Computed band gaps for a set of crystals of three elements

The table below lists the band gaps of 15 crystals of three elements, calculated with TASK in VASP. These calculations were performed on structures relaxed earlier with r2SCAN. The mean atomic mass is not a calculated quantity but follows directly from the chemical formula.

| crystal | structure | mean atomic mass (u) | band gap (eV) |
|---|---|---|---|
| LiTaO2 | P6_3/mmc | 55 | 2.3 |
| TiGeO4 | F-43m | 31 | 5.4 |
| ZnGeO3 | R-3 | 37 | 4.2 |
| Co3PtSi4 | R3 | 61 | 0.0 |
| LaTa3O9 | Pnma | 64 | 3.8 |
| CdHgO2 | R-3m | 86 | 1.4 |
| Fe2PtPb | F-43m | 128 | 0.0 |
| TiZnN2 | P3m1 | 35 | 1.6 |
| Ge4P5N3 | R3 | 41 | 0.0 |
| BeCd2Se3 | Cc | 78 | 2.7 |
| NbAlO4 | P2/c | 31 | 4.2 |
| InPO4 | I4_1/amd | 35 | 5.1 |
| NbGaO4 | P2/c | 38 | 4.1 |
| CuSnO3 | R-3 | 46 | 0.0 |
| GaFe2Pt | F-43m | 94 | 0.0 |

Those 3 crystals that contain platinum show a mean band gap of 0.0 eV, whereas the others show 2.9 eV. The data indicate an inverse tendency: where the mean atomic mass is higher, the band gap is mostly smaller. An exception is BeCd2Se3: its mean atomic mass (78 u) is higher than that of Ge4P5N3 (41 u), yet its band gap (2.7 eV) is larger than that of Ge4P5N3 (0.0 eV). LaTa3O9 and TiZnN2 likewise do not follow the tendency. With 64 u, the mean atomic mass of LaTa3O9 is higher than the 35 u of TiZnN2, but its band gap (3.8 eV) is larger than that of TiZnN2 (1.6 eV).